### Crystals of four elements: band gaps

The data cover 16 crystals of four elements. Their band gaps were computed in GPAW at the PBE0@PBE level. Before these calculations, all structures were relaxed with PBEsol. The mean atomic mass is not a result of the calculations. It follows from the formula.

```
crystal              band gap (eV)  mean atomic mass (u)
BaSrLi2F6 (P4/mmm)             9.8                  35.3
LaYSi2O7 (C2)                  7.5                  36.0
YTaPb2F12 (C222)               7.0                  57.0
HfZn2SiO6 (R3)                 6.2                  43.3
Sr3CaAl6O13 (R3m)              5.8                  29.3
Li2TaSbO6 (R3)                 5.7                  41.3
Cs2Mg2I3Br3 (P-6m2)            5.3                  93.5
Zr2HfPb3O9 (Cmmm)              4.2                  75.1
BaLiTeF (P4/nmm)               4.1                  72.7
Zn6Te2Se3S (C2)                2.9                  76.4
CaAg2GeO4 (I-42m)              2.7                  49.1
Cs6ZnSnTe6 (Cm)                2.6                 124.8
Al3Ga2InAs6 (Pm)               2.5                  65.4
AlIn3As2P2 (Cm)                2.0                  72.9
GaIn2BAs4 (I-4)                1.7                  76.2
Pb4TeSe2S (C2/m)               1.2                 143.3
```

In most cases, the crystal with the larger band gap has the lower mean atomic mass. Some pairs break this pattern. Against the trend, the mean atomic mass of Cs2Mg2I3Br3 is higher than that of Al3Ga2InAs6, at 93.5 u against 65.4 u. This holds although the band gap of Cs2Mg2I3Br3 is larger, at 5.3 eV against 2.5 eV. Split the table by whether the crystals contain fluorine. The 3 that do have a mean band gap of 7.0 eV. The others average 3.9 eV. The largest value of the band gap is 9.8 eV, for BaSrLi2F6. The smallest is 1.2 eV, for Pb4TeSe2S.